This table covers 8 crystals of space group R-3m that contain oxygen. For each one it gives the maximum zone-centre phonon frequency without LO shift, elastic constant C44, elastic constant C33 and elastic constant C11. We calculated these with PBE, using the unnamed code.

```
crystal     max. phonon at Γ, no LO shift (cm⁻¹)  C44 (GPa)  C33 (GPa)  C11 (GPa)
RbKCu2O3                                   700.1        1.6         21         77
RbKCd2O3                                   657.3        0.6         19         47
Mg4ZnO5                                    646.4       81.0        322        305
Mg3Zn2O5                                   626.9       70.7        309        291
Li2Mn3CdO8                                 625.4       26.5        123        223
AgBiO2                                     521.0        9.2        180        114
InAg3O2                                    462.6        4.2         70         46
SrCaO2                                     435.6       62.7        181        173
```

Mg4ZnO5 has the highest elastic constant C44 in the table, at 81.0 GPa. RbKCd2O3 has the lowest elastic constant C44, at 0.6 GPa. There is a trend in the table. Crystals with a higher elastic constant C44 tend to have a higher elastic constant C33. Compare Li2Mn3CdO8 with AgBiO2. The elastic constant C44 is higher for Li2Mn3CdO8 (26.5 GPa) than for AgBiO2 (9.2 GPa). But the elastic constant C33 of Li2Mn3CdO8 (123 GPa) is lower than that of AgBiO2 (180 GPa).